## The electron affinity, minimum direct gap and ionisation energy of films that contain gallium

For 15 films that contain gallium, the electron affinity, minimum direct gap and ionisation energy were computed with PBE+D3(BJ) in GPAW, and the results appear in the table. The atomic positions and cells came from an earlier relaxation with PBEsol.

```
crystal,crystal structure,film,electron affinity (eV),minimum direct gap (eV),ionisation energy (eV)
GaInO3(100),C2/m,12.7 Å,5.0,1.817,6.761
Ga2O3(100),C2/m,6.0 Å,4.9,2.252,7.173
AlGaO3(11-20),R3c,7.3 Å,4.7,2.310,7.029
LiGaS2(10-10),P-3m1,9.2 Å,4.6,1.760,6.226
GaTlAsP(11-20),R3m,6.2 Å,4.6,0.545,5.028
GaIn2AsN2(11-20),P3m1,7.2 Å,4.3,0.395,4.636
GaAlAs2(11-20),R3m,18.0 Å,4.2,1.137,5.105
GaP(110),zinc blende,15.4 Å,4.1,1.816,5.269
AlGa2As2P(11-20),P3m1,7.9 Å,4.1,1.459,5.215
AlGa2N3(010),Imm2,4.7 Å,4.0,1.836,5.356
AlGaInSb3(010),Imm2,8.9 Å,4.0,0.622,4.615
AlGa2BAs4(11-20),P3m1,7.7 Å,4.0,1.329,5.118
GaInP2(11-20),R3m,8.0 Å,3.9,1.718,5.258
Ga3SbAsP(11-20),P3m1,8.1 Å,3.8,1.310,4.759
GaSb(11-20),wurtzite,8.6 Å,3.6,1.399,4.622
```

Crystals with a higher ionisation energy mostly had a larger minimum direct gap as well. The tendency did not hold for GaTlAsP(11-20) and GaSb(11-20). Although GaTlAsP(11-20) had the higher ionisation energy, 5.028 eV against 4.622 eV, its minimum direct gap was smaller (0.545 eV against 1.399 eV). The expected order also failed to hold for GaIn2AsN2(11-20) and AlGaInSb3(010). It was GaIn2AsN2(11-20) that had the higher ionisation energy, 4.636 eV against 4.615 eV, but the minimum direct gap of GaIn2AsN2(11-20) was smaller, 0.395 eV against 0.622 eV for AlGaInSb3(010). Averaged over the 3 crystals that contain oxygen, the minimum direct gap came to 2.126 eV. For the others it was 1.277 eV. AlGaInSb3(010) and GaSb(11-20) had nearly the same ionisation energy, 4.615 eV and 4.622 eV, but clearly different minimum direct gaps: 0.622 eV and 1.399 eV.